What follows is a table of net spin moments per atom for 11 crystals that contain platinum, computed with WC in GPAW. The crystal structures themselves had been relaxed beforehand with a different method, PBE. The mean atomic mass column did not need any calculation, since it comes straight from the chemical formula.

```
crystal             mean atomic mass (u)  net moment per atom (μB)
FeNiAuPt (Pmmm)                   126.65                     0.000
FePtGe2 (P2_1)                     99.05                     0.000
Al4Co2NiPt (Amm2)                  59.95                     0.172
Ni2Cu3PtIr3 (P31m)                119.97                     0.214
Al2CoNi2Pt (P4mm)                  70.89                     0.234
Co2Cu4PdPt (P4mm)                  84.19                     0.482
Ni2PdPt (P4mm)                    104.72                     0.489
Fe2Ni3Pt3 (Cmmm)                  109.13                     1.201
Fe2PdPt (P4mm)                    103.30                     1.558
Fe2PdPt (P4/mmm)                  103.30                     1.641
MnFe2Pt3 (P4/mmm)                 125.31                     1.789
```

With a mean atomic mass of 104.72 u, Ni2PdPt is very close to Fe2PdPt (P4mm) at 103.30 u. Even so, the net spin moment per atom of Ni2PdPt is 0.489 μB, clearly apart from the 1.558 μB of Fe2PdPt (P4mm). Knowing the mean atomic mass of a crystal here tells you little about its net spin moment per atom. Among the 6 crystals that contain iron, the net spin moment per atom averages 1.032 μB, while the other crystals average 0.318 μB.